This table covers 10 point defects in crystals that contain gallium. For each crystal it gives defect formation energy and maximum shift of a host atom, as calculated with PBE+D3(BJ) in GPAW 26.7.0.

| crystal | crystal structure | defect | defect formation energy (eV) | max. shift of a host atom (Å) |
|---|---|---|---|---|
| Ga4Se3S | P3m1 | Se vacancy (site 1 of 3), cell of 31 atoms | 2.828 | 0.224 |
| Ga3InSe2S2 | P3m1 | S-on-Se antisite (next to 3 In), cell of 32 atoms | -0.409 | 0.019 |
| GaIn3Se4 | P3m1 | In-on-Ga antisite, cell of 32 atoms | 0.048 | 0.163 |
| Ga3InSe4 | P3m1 | In vacancy, cell of 31 atoms | 2.979 | 1.232 |
| Ga4Te3Se | P3m1 | Te-on-Se antisite, cell of 32 atoms | 0.374 | 0.082 |
| Ga2TeSe | P3m1 | Cu interstitial, cell of 49 atoms | 1.435 | 0.178 |
| Ga8Te2Se5S | Pm | S interstitial, cell of 33 atoms | 1.187 | 1.238 |
| GaGeTe | R-3m | Cu interstitial, cell of 25 atoms | 1.448 | 0.272 |
| GaTe | P6_3/mmc | Li interstitial, cell of 33 atoms | -0.478 | 0.085 |
| Ga8Te3Se3S2 | Pm | Te vacancy (site 2 of 3), cell of 31 atoms | 2.238 | 0.689 |

The maximum shift of a host atom ranges from 0.019 Å for the S-on-Se antisite in Ga3InSe2S2 to 1.238 Å for the S interstitial in Ga8Te2Se5S. Crystals with a higher defect formation energy mostly have a larger maximum shift of a host atom as well. The rule has exceptions. Compare the Se vacancy in Ga4Se3S with the S interstitial in Ga8Te2Se5S. The defect formation energy of the Se vacancy in Ga4Se3S is higher: 2.828 eV against 1.187 eV. The maximum shift of a host atom of the Se vacancy in Ga4Se3S is smaller: 0.224 Å against 1.238 Å. The defects are neutral. Their energies refer to atoms exchanged with the pure elements.